# Mean nearest-neighbour distance and bulk modulus, computed for crystals that contain tin

This table contains 12 crystals that contain tin with their mean nearest-neighbour distance and bulk modulus, calculated with PET-OMAD-S in UPET.

| crystal | structure | mean nearest-neighbour distance (Å) | bulk modulus (GPa) |
|---|---|---|---|
| Pt2SiSn | Pmn2_1 | 2.53 | 160 |
| Si2GeSn3N8 | Pm | 1.84 | 145 |
| Ba2TiSnO6 | Amm2 | 2.12 | 131 |
| TiAlWSn3 | Cc | 2.76 | 104 |
| Si3Ge2Sn2Pb | Fmm2 | 2.48 | 56 |
| SnPb4Se5 | I4/mmm | 3.02 | 48 |
| SiSnPb | Cm | 2.55 | 44 |
| SiGe2Sn2Pb3 | Fmm2 | 2.68 | 42 |
| CaTl2Sn | P4/mmm | 3.33 | 41 |
| Sn4Te2SeS5 | Cm | 2.64 | 34 |
| SrSn | Cmcm | 3.17 | 33 |
| Cs4SnTeS3 | R3m | 2.96 | 11 |

- The data show a general tendency for bulk modulus to fall as mean nearest-neighbour distance rises.
- SnPb4Se5 and Sn4Te2SeS5 do not follow this tendency. The mean nearest-neighbour distance of SnPb4Se5 is larger (3.02 Å vs. 2.64 Å), yet its bulk modulus is higher than that of Sn4Te2SeS5 (48 GPa vs. 34 GPa).
- The largest mean nearest-neighbour distance in the table is that of CaTl2Sn (3.33 Å), the smallest that of Si2GeSn3N8 (1.84 Å).